For this comparison I took 7 films with (110) faces and calculated their work function, surface energy and density of states near the Fermi level with r2SCAN, using the unnamed plane-wave code.

| crystal | crystal structure | film | work function (eV) | surface energy (J/m²) | DOS within 0.2 eV of the Fermi level (states/eV per atom) |
|---|---|---|---|---|---|
| PtSi(110) | Pnma | 6.1 Å | 4.95 | 1.549 | 0.3 |
| TiSi(110) | Pnma | 9.5 Å | 4.05 | 1.901 | 0.5 |
| TiAlCoRu(110) | F-43m | 10.4 Å | 4.49 | 2.781 | 0.5 |
| Al5Co2NiIr2(110) | P2/m | 10.6 Å | 4.43 | 2.753 | 0.5 |
| RuO2(110) | rutile | 15.8 Å | 5.47 | 1.415 | 0.6 |
| Ta2CN(110) | Cmc2_1 | 4.1 Å | 3.04 | 2.807 | 0.6 |
| Nb8Sn(110) | I4/mmm | 13.9 Å | 4.54 | 2.614 | 1.2 |

RuO2(110) has the largest work function here (5.47 eV), while Ta2CN(110) sits at the other end with 3.04 eV. The work function and the surface energy largely move against each other: the larger the one, the lower the other, as a rule. The tendency does not hold for TiAlCoRu(110) compared with TiSi(110). Although the work function of TiAlCoRu(110) is larger (4.49 eV against 4.05 eV), its surface energy, 2.781 J/m², is higher than the 1.901 J/m² of TiSi(110).